## Record of distance to the site's neighbours and change in volume per atom for copper-doped crystals

Below: distance to the site's neighbours and change in volume per atom for 18 copper-doped crystals, as calculated with PBEsol in VASP.

```json
[
  {"crystal": "ZnHgTeSe", "crystal structure": "R3m", "defect": "Cu-doped, cell of 28 atoms", "mean distance to neighbours (Å)": 2.4369, "change in volume (%)": -3.0},
  {"crystal": "HgTe", "crystal structure": "zinc blende", "defect": "Cu-doped, cell of 32 atoms", "mean distance to neighbours (Å)": 2.5516, "change in volume (%)": -2.6},
  {"crystal": "MnF2", "crystal structure": "P4_2/mnm", "defect": "Cu-doped, cell of 24 atoms", "mean distance to neighbours (Å)": 2.1031, "change in volume (%)": -2.2},
  {"crystal": "Li3Mg3Hg2", "crystal structure": "P-6m2", "defect": "Cu-doped, cell of 24 atoms", "mean distance to neighbours (Å)": 2.9059, "change in volume (%)": -1.8},
  {"crystal": "LiTa2AgO6", "crystal structure": "R3", "defect": "Cu-doped, cell of 40 atoms", "mean distance to neighbours (Å)": 2.0465, "change in volume (%)": -1.7},
  {"crystal": "SrCd2As2", "crystal structure": "P-3m1", "defect": "Cu-doped, cell of 30 atoms", "mean distance to neighbours (Å)": 2.6530, "change in volume (%)": -1.4},
  {"crystal": "Rb2MnF4", "crystal structure": "I4/mmm", "defect": "Cu-doped, cell of 28 atoms", "mean distance to neighbours (Å)": 2.1365, "change in volume (%)": -1.1},
  {"crystal": "TiAu4", "crystal structure": "I4/m", "defect": "Cu-doped, cell of 30 atoms", "mean distance to neighbours (Å)": 2.8131, "change in volume (%)": -1.0},
  {"crystal": "ZnHgSeS", "crystal structure": "P3m1", "defect": "Cu-doped, cell of 36 atoms", "mean distance to neighbours (Å)": 2.3659, "change in volume (%)": -0.8},
  {"crystal": "Hf2PtIrSi2", "crystal structure": "Pmc2_1", "defect": "Cu-doped, cell of 24 atoms", "mean distance to neighbours (Å)": 2.4481, "change in volume (%)": -0.6},
  {"crystal": "Co3IrSi3Ge", "crystal structure": "R3", "defect": "Cu-doped, cell of 32 atoms", "mean distance to neighbours (Å)": 2.5720, "change in volume (%)": -0.6},
  {"crystal": "Mg3CdO4", "crystal structure": "P-4m2", "defect": "Cu-doped, cell of 32 atoms", "mean distance to neighbours (Å)": 1.9800, "change in volume (%)": -0.5},
  {"crystal": "PdAs2", "crystal structure": "Pa-3", "defect": "Cu-doped, cell of 24 atoms", "mean distance to neighbours (Å)": 2.4627, "change in volume (%)": -0.5},
  {"crystal": "PdTe2", "crystal structure": "Pa-3", "defect": "Cu-doped, cell of 24 atoms", "mean distance to neighbours (Å)": 2.6954, "change in volume (%)": -0.2},
  {"crystal": "Al2RhRu", "crystal structure": "P4/mmm", "defect": "Cu-doped, cell of 32 atoms", "mean distance to neighbours (Å)": 2.6011, "change in volume (%)": -0.1},
  {"crystal": "RbNiCl3", "crystal structure": "P6_3/mmc", "defect": "Cu-doped, cell of 30 atoms", "mean distance to neighbours (Å)": 2.4230, "change in volume (%)": 0.5},
  {"crystal": "LuNiSb", "crystal structure": "half-Heusler", "defect": "Cu-doped, cell of 24 atoms", "mean distance to neighbours (Å)": 2.7189, "change in volume (%)": 0.6},
  {"crystal": "Ti4Co7Ge6", "crystal structure": "Im-3m", "defect": "Cu-doped, cell of 34 atoms", "mean distance to neighbours (Å)": 2.4213, "change in volume (%)": 1.2}
]
```

In this table, knowing the change in volume per atom of a crystal said little about its distance to the site's neighbours. At the top of the range for distance to the site's neighbours stood Cu-doped Li3Mg3Hg2 with 2.9059 Å, and at the bottom stood Cu-doped Mg3CdO4 with 1.9800 Å.